This table holds calculated density and volume per atom for 9 crystals that contain phosphorus. The calculations used PBEsol and were run in VASP.

```json
[
  {"crystal": "La2PSe", "structure": "P4/mmm", "density (g/cm³)": 5.98, "volume per atom (Å³)": 26.912},
  {"crystal": "Y2Sc2AlInP6", "structure": "P2/m", "density (g/cm³)": 4.20, "volume per atom (Å³)": 19.625},
  {"crystal": "Co2P", "structure": "antifluorite", "density (g/cm³)": 7.47, "volume per atom (Å³)": 11.027},
  {"crystal": "Cu3PS4", "structure": "P2_1", "density (g/cm³)": 4.19, "volume per atom (Å³)": 17.344},
  {"crystal": "Zn2Si2As3P", "structure": "C2", "density (g/cm³)": 4.44, "volume per atom (Å³)": 20.674},
  {"crystal": "SrLa2P2Cl2", "structure": "Cc", "density (g/cm³)": 4.62, "volume per atom (Å³)": 25.581},
  {"crystal": "GaIn3As2P2", "structure": "Pmm2", "density (g/cm³)": 5.13, "volume per atom (Å³)": 25.352},
  {"crystal": "Ga5As2P2N", "structure": "R3m", "density (g/cm³)": 4.94, "volume per atom (Å³)": 19.317},
  {"crystal": "V2AsP", "structure": "Amm2", "density (g/cm³)": 6.26, "volume per atom (Å³)": 13.778}
]
```

In this set, La2PSe has the largest volume per atom and Co2P the smallest volume per atom, with values of 26.912 Å³ and 11.027 Å³. There is no clear trend linking the density to the volume per atom in these results. Density is the mean atomic mass divided by the volume per atom. With the mass in u and the volume in Å³, multiplying by 1.6605 gives g/cm³.